For 7 crystals of space group I4/mmm, volume per atom, density of states near the Fermi level, Fermi velocity and density as calculated with r2SCAN using the unnamed code.

| crystal | volume per atom (Å³) | DOS within 0.2 eV of the Fermi level (states/eV per atom) | mean Fermi velocity (×10⁵ m/s) | density (g/cm³) |
|---|---|---|---|---|
| MgZr3 | 22.5 | 0.780 | 2.5 | 5.495 |
| LiTi2 | 18.5 | 0.654 | 3.3 | 3.078 |
| ScAu2 | 18.3 | 0.340 | 6.0 | 13.269 |
| TaPd2 | 15.8 | 0.434 | 4.6 | 13.809 |
| VAl2 | 14.6 | 0.666 | 3.4 | 3.970 |
| LaO2 | 13.6 | 0.397 | 5.4 | 6.933 |
| PaC2 | 13.3 | 0.755 | 3.9 | 10.585 |

ScAu2 tops the table in Fermi velocity with 6.0 ×10⁵ m/s, and MgZr3 comes last with 2.5 ×10⁵ m/s. Density of states near the Fermi level tends to fall as Fermi velocity rises in this table. For PaC2 the Fermi velocity is higher than for LiTi2 (3.9 ×10⁵ m/s, 3.3 ×10⁵ m/s), but the density of states near the Fermi level is higher (0.755 states/eV per atom, 0.654 states/eV per atom).